**Volume per atom and maximum atomic spin moment of crystals that contain manganese**

This record gives calculated volume per atom and maximum atomic spin moment for 10 crystals that contain manganese. The calculations were run in VASP 6.6.1 with PBE. Calculations of this kind did not show whether all of these crystals could be synthesised, and some were known only as hypothetical structures.

```
crystal,structure,volume per atom (Å³),max. spin moment of an atom (μB)
KNaMnSb,P2_1/m,32.40,3.66
Ba2MnAsP,Cmc2_1,30.26,3.96
NaLiMn2S4,Pm,21.83,3.74
Mn2Fe2Hg9,I-43m,20.13,3.38
MnAl4Sn,C222_1,17.15,3.01
Y3Mn13B2,C222,13.72,2.27
SrMn6B4,P-3m1,13.26,1.93
Mn4Cr11Ge5,R-3m,12.48,1.78
Mn2Fe3Si3,Ibam,11.58,2.10
MnZn6O8,Fm-3m,10.66,2.80
```

The maximum atomic spin moment ranged from 1.78 μB for Mn4Cr11Ge5 to 3.96 μB for Ba2MnAsP. As a rule, where the volume per atom was larger, the maximum atomic spin moment was larger too. SrMn6B4 and MnZn6O8 went against this trend. SrMn6B4 had the larger volume per atom of the two (13.26 Å³ against 10.66 Å³), yet its maximum atomic spin moment was smaller: 1.93 μB against 2.80 μB.